The table lists ionisation energy, band gap, surface energy and electron affinity for 7 films that contain cadmium, calculated with r2SCAN in VASP.

<table>
<tr><th>crystal</th><th>crystal structure</th><th>film</th><th>ionisation energy (eV)</th><th>band gap (eV)</th><th>surface energy (J/m²)</th><th>electron affinity (eV)</th></tr>
<tr><td>ZnCdSeS(11-20)</td><td>R3m</td><td>4.0 Å</td><td>6.2</td><td>2.674</td><td>0.27</td><td>3.52</td></tr>
<tr><td>ZnCdSe2(11-20)</td><td>P3m1</td><td>6.2 Å</td><td>6.1</td><td>2.352</td><td>0.33</td><td>3.74</td></tr>
<tr><td>ZnCd2S3(100)</td><td>C2</td><td>12.0 Å</td><td>6.3</td><td>2.158</td><td>0.47</td><td>4.12</td></tr>
<tr><td>Cd5Te4Se(100)</td><td>I-4m2</td><td>6.8 Å</td><td>5.5</td><td>1.682</td><td>0.30</td><td>3.83</td></tr>
<tr><td>HgCdTe2(11-20)</td><td>R3m</td><td>7.0 Å</td><td>5.3</td><td>1.324</td><td>0.23</td><td>3.96</td></tr>
<tr><td>Cd2Hg3Te3Se2(010)</td><td>Cm</td><td>9.2 Å</td><td>5.4</td><td>1.174</td><td>0.20</td><td>4.27</td></tr>
<tr><td>CdCu2GeSe4(100)</td><td>I-42m</td><td>5.7 Å</td><td>5.4</td><td>1.013</td><td>0.66</td><td>4.42</td></tr>
</table>

Of all entries, CdCu2GeSe4(100) shows the largest electron affinity (4.42 eV) and ZnCdSeS(11-20) the smallest (3.52 eV). Where the electron affinity is larger, the band gap is usually smaller. The tendency does not hold for ZnCd2S3(100) compared with Cd5Te4Se(100). With electron affinity values of 4.12 eV and 3.83 eV, their band gaps are 2.158 eV and 1.682 eV, so the band gap of ZnCd2S3(100) is larger. Averaged over the 3 entries that contain zinc, the electron affinity is 3.79 eV, compared with 4.12 eV for the rest.